Here we look at 8 crystals of space group Cm that contain oxygen. Their formation energies, given in the table, come from calculations with vdW-DF-C09 carried out in SIESTA 5.4.2. The mean atomic mass is fixed by the formula, so it is not among the calculated results.

```
crystal     mean atomic mass (u)  formation energy (eV/atom)
AlGaO3                     28.94                     -2.6104
Ca3NbVO8                   30.16                     -3.1182
V3MoO8                     31.40                     -2.5671
Al2GaInO6                  33.45                     -2.4904
LaScTi2O6                  37.56                     -3.3856
Ba2SrTi3O9                 43.32                     -3.5299
LaTi2SbO6                  45.24                     -2.9316
Zn2CdO3                    48.53                     -1.4611
```

Sorting the crystals by mean atomic mass leaves the formation energy scattered, so within this table the two are not clearly related.